## Calculated values of maximum shift of a host atom, defect formation energy and density of states near the Fermi level for carbon interstitials

The table below gives the maximum shift of a host atom, defect formation energy and density of states near the Fermi level for 13 carbon interstitials. All values were obtained from r2SCAN calculations carried out in VASP 6.6.1.

```
crystal,crystal structure,defect,max. shift of a host atom (Å),defect formation energy (eV),DOS within 0.4 eV of the Fermi level (states/eV per atom)
YB6,Pm-3m,"C interstitial, cell of 29 atoms",0.41,3.38,0.1
Hf2TiC3,P-3m1,"C interstitial, cell of 25 atoms",0.39,3.23,0.2
Hf4BC3,Pm-3m,"C interstitial, cell of 33 atoms",2.25,0.60,0.2
TiNbB4,P6/mmm,"C interstitial, cell of 25 atoms",0.16,6.07,0.2
TiAl6W,C2/m,"C interstitial, cell of 25 atoms",0.16,1.37,0.3
LaC2,I4/mmm,"C interstitial, cell of 25 atoms",0.54,1.60,0.3
TaNbCN,P3m1,"C interstitial, cell of 37 atoms",0.10,0.84,0.4
TiSi,Pnma,"C interstitial, cell of 33 atoms",0.18,1.71,0.4
PdSbSe,P2_13,"C interstitial, cell of 25 atoms",0.95,4.18,0.4
TiH2,fluorite,"C interstitial, cell of 49 atoms",0.14,1.91,0.4
WN,WC type,"C interstitial, cell of 37 atoms",0.68,2.63,0.4
NbS,NiAs type,"C interstitial, cell of 37 atoms",0.75,2.59,0.6
Nb3Ir,Pm-3n,"C interstitial, cell of 33 atoms",0.38,1.92,0.7
```

The highest defect formation energy in the table belongs to the C interstitial in TiNbB4 (6.07 eV) and the lowest defect formation energy to the C interstitial in Hf4BC3 (0.60 eV). Within this set, the defect formation energy and the maximum shift of a host atom show no clear relation to each other. Only neutral defects are considered here, and the energies assume that atoms are exchanged with the pure elements.